Table of band gaps for crystals of space group Pmm2 that contain oxygen

For 14 crystals of space group Pmm2 that contain oxygen, the band gaps were calculated with LDA using SIESTA, and the results are collected below. All calculations used structures relaxed beforehand with PBEsol. The mean atomic mass is taken from the formulas. It is not an output of the calculations.

| crystal | mean atomic mass (u) | band gap (eV) |
|---|---|---|
| Cr3MoO12 | 28 | 0.00 |
| Nb2O5 | 38 | 1.22 |
| Zr3HfO8 | 48 | 4.00 |
| BaSrZr2O6 | 50 | 3.12 |
| TaNbO5 | 51 | 1.77 |
| Ba2ZrTiO6 | 51 | 2.30 |
| W3MoO12 | 52 | 0.16 |
| Ba2TiSnO6 | 54 | 1.90 |
| Rb2TaNbO6 | 54 | 1.78 |
| ScTaSn2O6 | 56 | 1.95 |
| ZrTi2Pb3O9 | 64 | 2.02 |
| ZrTiPb2O6 | 65 | 2.25 |
| HfTa3Se3O5 | 87 | 0.00 |
| HfTa3Se7O | 108 | 0.00 |

No clear trend connects band gap with mean atomic mass in this set. The mean band gap is 2.74 eV among the 5 crystals that contain zirconium and 0.98 eV among the rest.